Computed Young's modulus, bulk modulus and mean nearest-neighbour distance of crystals that contain nickel

Each row holds one of 15 crystals that contain nickel. The columns give the Young's modulus, bulk modulus and mean nearest-neighbour distance, calculated with SevenNet-l3i5 in SevenNet.

```
crystal         structure  Young's modulus (GPa)  bulk modulus (GPa)  mean nearest-neighbour distance (Å)
Mn2NiSe4           spinel                  55.58               18.16                                 2.37
ThNiSn       half-Heusler                  94.55              120.94                                 2.85
Co5Ni                P2/m                 187.41              136.40                                 2.47
NiPd2Pt2Ge           Pmmm                  64.56              158.77                                 2.52
Ni3PtSi8           P4/mmm                  63.72              163.71                                 2.36
Ti2Ni3PtSi2            Pm                 128.02              173.74                                 2.44
Ni3RuSi4               Pm                 148.82              176.03                                 2.32
Al2CoNi                Cm                 170.41              176.33                                 2.45
Fe4CoNiPt2           Pmmm                 182.88              185.01                                 2.49
FeNi2Pt              R-3m                 196.20              185.63                                 2.49
FeCoNi2              Pmmm                 219.31              193.82                                 2.45
Fe2CoNi              Pmmm                 186.84              220.43                                 2.42
Co4NiRu3             Amm2                 212.14              224.27                                 2.49
AlNiRu2           Heusler                 157.83              238.05                                 2.56
CoNiRu2              Pmmm                 239.97              246.51                                 2.57
```

As a rule, a higher Young's modulus comes with a higher bulk modulus. The trend is clear but not strict. Co5Ni and Ni3RuSi4 form an exception. The Young's modulus of Co5Ni is 187.41 GPa, against 148.82 GPa for Ni3RuSi4. The bulk modulus of Co5Ni is 136.40 GPa, which is lower than the 176.03 GPa of Ni3RuSi4. The largest value of the bulk modulus is 246.51 GPa, for CoNiRu2. The smallest is 18.16 GPa, for Mn2NiSe4.